Calculated band gaps for crystals that contain aluminium

We calculate the band gaps of 11 crystals that contain aluminium with revPBE in FLEUR and collect the values in the table below. Before these calculations, PBE relaxes the crystal structures. We obtain the mean atomic mass from the formula, not from the calculations.

| crystal | mean atomic mass (u) | band gap (eV) |
|---|---|---|
| MnAlNi6 (P4/mmm) | 54.26 | 0.0 |
| ScAlO3 (R-3c) | 23.99 | 4.0 |
| Al6Co3AgIr2 (P-3m1) | 69.25 | 0.0 |
| ScAl3In2N6 (P3m1) | 36.63 | 0.8 |
| ScAl2InN4 (Pm) | 33.72 | 2.2 |
| ScAlO3 (I4/mcm) | 23.99 | 2.8 |
| Al5GaSb6 (P3m1) | 77.93 | 0.6 |
| Al4CoNi2Pt (P4mm) | 59.92 | 0.0 |
| TaAlSn2O6 (P4/mmm) | 54.13 | 1.3 |
| Al4Co2NiPt (P4/mmm) | 59.95 | 0.0 |
| ScAlGaInN4 (Pm) | 39.06 | 2.0 |

Averaged over the 5 crystals that contain scandium, the band gap is 2.4 eV. The remaining crystals average 0.3 eV. The band gap and the mean atomic mass largely move in opposite directions. Al5GaSb6 breaks the pattern relative to MnAlNi6. Its band gap is larger (0.6 eV against 0.0 eV), and still its mean atomic mass is higher (77.93 u against 54.26 u).